# Calculated defect formation energy, maximum shift of a host atom and outward shift of the neighbours of point defects in crystals that contain ruthenium

Below are the defect formation energy, maximum shift of a host atom and outward shift of the neighbours of 17 point defects in crystals that contain ruthenium. They were calculated with PBE. The program was Quantum ESPRESSO 7.5.

```
crystal     crystal structure                                                defect  defect formation energy (eV)  max. shift of a host atom (Å)  mean outward shift of neighbours (Å)
Sr2TiRuO6              P4/mmm            O vacancy (next to 2 Ru), cell of 29 atoms                         4.001                          0.229                                 -0.11
AlAgRhRu                F-43m                          Ru vacancy, cell of 31 atoms                        -0.665                          0.263                                 -0.11
RuGe                    P2_13                          Ge vacancy, cell of 31 atoms                         2.406                          0.138                                 -0.05
Pt4Ru                  I4/mmm  Pt vacancy (next to 8 Pt and 4 Ru), cell of 24 atoms                         1.539                          0.056                                 -0.04
RhRu                     R-3m                          Ru vacancy, cell of 31 atoms                         1.960                          0.027                                 -0.02
LiRuSn4                I4/mcm                   Li-on-Sn antisite, cell of 24 atoms                         0.445                          0.217                                 -0.02
SrHfRu2Si2               P4mm                          Hf vacancy, cell of 23 atoms                         1.404                          0.121                                 -0.01
Al4CuRu                  R-3m                          Cu vacancy, cell of 23 atoms                         1.110                          0.018                                 -0.01
AlRu                CsCl type                   Ru-on-Al antisite, cell of 32 atoms                         3.666                          0.017                                  0.00
RuO2                 P4_2/mnm                           O vacancy, cell of 23 atoms                         2.019                          0.056                                  0.01
NiRuSi2                Pmn2_1                   Ru-on-Ni antisite, cell of 32 atoms                         0.391                          0.115                                  0.02
Ru                        fcc                          Ru vacancy, cell of 26 atoms                         2.500                          0.031                                  0.03
TiRu                CsCl type                   Ru-on-Ti antisite, cell of 32 atoms                         4.225                          0.064                                  0.04
NbAlRu2               Heusler                   Al-on-Ru antisite, cell of 32 atoms                         1.449                          0.044                                  0.04
NbRu3              Cu3Au type                   Nb-on-Ru antisite, cell of 32 atoms                         0.964                          0.143                                  0.05
HfIrRu2O8                Pmmm            O vacancy (next to 3 Ru), cell of 23 atoms                         3.613                          0.207                                  0.10
Ir3RuO8                  Cmmm            Ir vacancy (site 2 of 2), cell of 23 atoms                         2.437                          0.198                                  0.14
```

No clear link between the outward shift of the neighbours and the defect formation energy appears in this table. The defects are neutral. Their energies are for atoms exchanged with the pure elements.